### Computed minimum direct gaps across crystals that contain gallium

Using VASP with r2SCAN, the minimum direct gaps were calculated for 11 crystals that contain gallium, and the table below gives the values. The crystal structures had been relaxed beforehand with r2SCAN+rVV10. No calculation is needed for the mean atomic mass, which is given by the formula.

```
crystal,minimum direct gap (eV),mean atomic mass (u)
Ga2PN (Amm2),0.189,46.11
Ga3AsSeS2 (Cm),0.584,61.03
GaGeBi3Se7 (P3m1),0.681,110.17
GaBAs2 (Aem2),0.864,57.59
GaBP2 (Aem2),0.971,35.62
GaBAsP (R3m),1.476,46.61
AlGa2N3 (Fmm2),2.278,34.74
GaBN2 (P-6m2),2.616,27.14
GaBN2 (Pmm2),2.686,27.14
GaB2N3 (Cmcm),3.100,22.23
GaBN2 (Aem2),3.748,27.14
```

In most cases, a crystal with a larger minimum direct gap has a lower mean atomic mass. Compared with Ga2PN, GaGeBi3Se7 has the larger minimum direct gap (0.681 eV against 0.189 eV). Even so, its mean atomic mass is higher: 110.17 u against 46.11 u. Of all the entries, GaBN2 (Aem2) reaches the largest minimum direct gap and Ga2PN the smallest minimum direct gap, at 3.748 eV and 0.189 eV respectively.